Calculated formation energy, density and volume per atom for crystals of space group P4/mmm

The table lists the formation energy, density and volume per atom of 12 crystals of space group P4/mmm, calculated with SevenNet-l3i5 in SevenNet. The mean atomic mass in the table is not a calculated result but follows directly from the formula.

<table>
<tr><th>crystal</th><th>mean atomic mass (u)</th><th>formation energy (eV/atom)</th><th>density (g/cm³)</th><th>volume per atom (Å³)</th></tr>
<tr><td>Sr3Hf2SnO9</td><td>58.8</td><td>−2.976</td><td>6.927</td><td>14.10</td></tr>
<tr><td>CsNaAu2</td><td>137.5</td><td>−0.273</td><td>7.287</td><td>31.32</td></tr>
<tr><td>Ca2NbBiO6</td><td>47.8</td><td>−2.058</td><td>5.231</td><td>15.18</td></tr>
<tr><td>BaSr2Zr3O9</td><td>48.7</td><td>−3.204</td><td>5.392</td><td>14.99</td></tr>
<tr><td>BaSrTi2S6</td><td>51.3</td><td>−1.583</td><td>3.814</td><td>22.34</td></tr>
<tr><td>Al4Co3Pt</td><td>60.0</td><td>−0.727</td><td>8.075</td><td>12.33</td></tr>
<tr><td>La2AlBiO6</td><td>61.0</td><td>−2.337</td><td>7.029</td><td>14.41</td></tr>
<tr><td>Ge2TeS</td><td>76.2</td><td>−0.062</td><td>5.284</td><td>23.96</td></tr>
<tr><td>TiIn2</td><td>92.5</td><td>−0.062</td><td>6.256</td><td>24.55</td></tr>
<tr><td>Al4CuIr</td><td>60.6</td><td>−0.477</td><td>5.913</td><td>17.02</td></tr>
<tr><td>AlInP2</td><td>50.9</td><td>−0.104</td><td>4.516</td><td>18.73</td></tr>
<tr><td>NaAu2N</td><td>107.7</td><td>0.307</td><td>8.421</td><td>21.24</td></tr>
</table>

The formation energy of NaAu2N, 0.307 eV/atom, is the highest value in the table, and that of BaSr2Zr3O9, −3.204 eV/atom, is the lowest. The volume per atom and the formation energy tend to rise together: a larger volume per atom usually goes with a higher formation energy. Compared with NaAu2N, CsNaAu2 has a larger volume per atom (31.32 Å³ against 21.24 Å³) but a lower formation energy (−0.273 eV/atom against 0.307 eV/atom), which runs against the trend.